A table of lattice parameter a, density and minimum direct gap for crystals with the zinc-blende structure

Each of the 9 crystals with the zinc-blende structure in this table has its lattice parameter a, density and minimum direct gap from a PBE calculation run in the unnamed plane-wave code.

| crystal | a (Å) | density (g/cm³) | minimum direct gap (eV) |
|---|---|---|---|
| LaN | 5.61 | 5.74 | 2.2 |
| PbTe | 7.33 | 5.63 | 1.2 |
| GaAs | 5.75 | 5.06 | 0.2 |
| BeTe | 5.66 | 4.99 | 3.6 |
| TlBr | 7.50 | 4.47 | 3.1 |
| MgTe | 6.51 | 3.66 | 2.3 |
| BaS | 7.04 | 3.23 | 3.4 |
| CsBr | 8.19 | 2.57 | 4.2 |
| AlP | 5.51 | 2.30 | 3.1 |

In most rows, minimum direct gap and density pull in opposite directions: a larger minimum direct gap usually comes with a lower density. One pair that goes against it is BeTe and AlP. Although BeTe has the larger minimum direct gap, 3.6 eV compared with 3.1 eV, its density of 4.99 g/cm³ is higher than the 2.30 g/cm³ of AlP. AlP has the lowest density in the set, 2.30 g/cm³, while that of LaN is the highest, at 5.74 g/cm³.